Table of mean nearest-neighbour distance, elastic constant C12, density and Poisson's ratio for crystals of three elements

I have now computed mean nearest-neighbour distance, elastic constant C12, density and Poisson's ratio for 10 crystals of three elements with PW91, running SIESTA, and the results are collected in the following table.

```
crystal	mean nearest-neighbour distance (Å)	C12 (GPa)	density (g/cm³)	Poisson's ratio
Na3LiI4 (P-43m)	2.946	10.6	2.8	0.475
Hg2SeS (R3m)	2.625	43.4	7.4	0.386
ZnCd2Te3 (I-4m2)	2.788	17.7	5.4	0.350
ZnCd2Se3 (I-4m2)	2.598	30.0	5.3	0.349
Li2InNi (F-43m)	2.692	54.1	5.2	0.311
KCaI3 (P4/mbm)	3.250	14.7	3.4	0.299
MgSiP2 (I-42d)	2.354	49.4	2.2	0.295
MgSiAs2 (I-42d)	2.464	42.6	3.4	0.293
LiBiTe2 (R-3m)	3.072	18.8	6.5	0.244
KMgP (P4/nmm)	2.916	10.6	2.0	0.226
```

Broadly, a crystal with a higher elastic constant C12 has a smaller mean nearest-neighbour distance in these results. The trend fails for Li2InNi and MgSiAs2. Li2InNi leads in elastic constant C12, 54.1 GPa to 42.6 GPa, and yet its mean nearest-neighbour distance of 2.692 Å is larger than the 2.464 Å of MgSiAs2. I also found LiBiTe2 and KMgP to go against the trend. The elastic constant C12 of LiBiTe2 is higher, at 18.8 GPa compared with 10.6 GPa for KMgP, but its mean nearest-neighbour distance is larger, at 3.072 Å against 2.916 Å.